### Films with (110) faces compared by mean nearest-neighbour distance, net spin moment per atom, surface energy and work function

For 8 films with (110) faces, the mean nearest-neighbour distance, net spin moment per atom, surface energy and work function listed here come from calculations with PBEsol, carried out in VASP.

\begin{tabular}{lrrrrrr}
\hline
crystal & crystal structure & film & mean nearest-neighbour distance (Å) & net moment per atom (μB) & surface energy (J/m²) & work function (eV) \\
\hline
Al2CoIr(110) & P4/mmm & 6.2 Å & 2.470 & 0.00 & 2.356 & 5.00 \\
CoGe(110) & CsCl type & 6.1 Å & 2.429 & 0.04 & 0.847 & 4.77 \\
MnNi(110) & CsCl type & 6.1 Å & 2.432 & 2.15 & 2.041 & 4.65 \\
MnCoNi2B2(110) & Fmm2 & 7.2 Å & 2.017 & 0.58 & 2.772 & 4.59 \\
FeCu(110) & P4/mmm & 5.2 Å & 2.437 & 1.43 & 2.232 & 4.56 \\
VNiSi(110) & half-Heusler & 3.8 Å & 2.247 & 0.33 & 2.247 & 4.53 \\
Co(110) & fcc & 3.7 Å & 2.300 & 1.80 & 2.902 & 4.48 \\
GdN(110) & rock salt & 5.2 Å & 2.373 & 3.50 & 2.350 & 2.57 \\
\hline
\end{tabular}

GdN(110) has the smallest work function in the table (2.57 eV), and Al2CoIr(110) the largest (5.00 eV). In most cases, the crystals with the larger net spin moment per atom turn out to be the ones with the smaller work function. MnNi(110) and VNiSi(110) go against the tendency: MnNi(110) has the larger net spin moment per atom of the two (2.15 μB against 0.33 μB), while its work function is larger (4.65 eV against 4.53 eV).